**Calculated ionisation energy, electron affinity and minimum direct gap of films with (101) faces**

Listed below are 6 films with (101) faces, each with its ionisation energy, electron affinity and minimum direct gap as calculated with PBE0@PBE in GPAW. Structural relaxation preceded these calculations and was done with PBEsol.

| crystal | crystal structure | film | ionisation energy (eV) | electron affinity (eV) | minimum direct gap (eV) |
|---|---|---|---|---|---|
| SrCaF4(101) | P4/mmm | 12.9 Å | 9.96 | 0.73 | 9.245 |
| HfO2(101) | P4_2/nmc | 8.8 Å | 8.35 | 1.47 | 7.040 |
| Zr4HfO10(101) | I4/m | 8.5 Å | 7.92 | 1.40 | 6.687 |
| Bi2SeO2(101) | I4/mmm | 11.1 Å | 5.50 | 2.73 | 2.833 |
| NaInTe2(101) | I4/mcm | 10.8 Å | 5.74 | 3.51 | 2.474 |
| Ca4SiGe(101) | P4/mmm | 12.3 Å | 3.44 | 1.59 | 1.917 |

Crystals with a larger minimum direct gap mostly have a higher ionisation energy as well. For Bi2SeO2(101), the minimum direct gap of 2.833 eV exceeds the 2.474 eV of NaInTe2(101), yet its ionisation energy is lower, 5.50 eV against 5.74 eV, contrary to the trend. At the top of the range in minimum direct gap stands SrCaF4(101) with 9.245 eV, while Ca4SiGe(101), with 1.917 eV, sits at the bottom.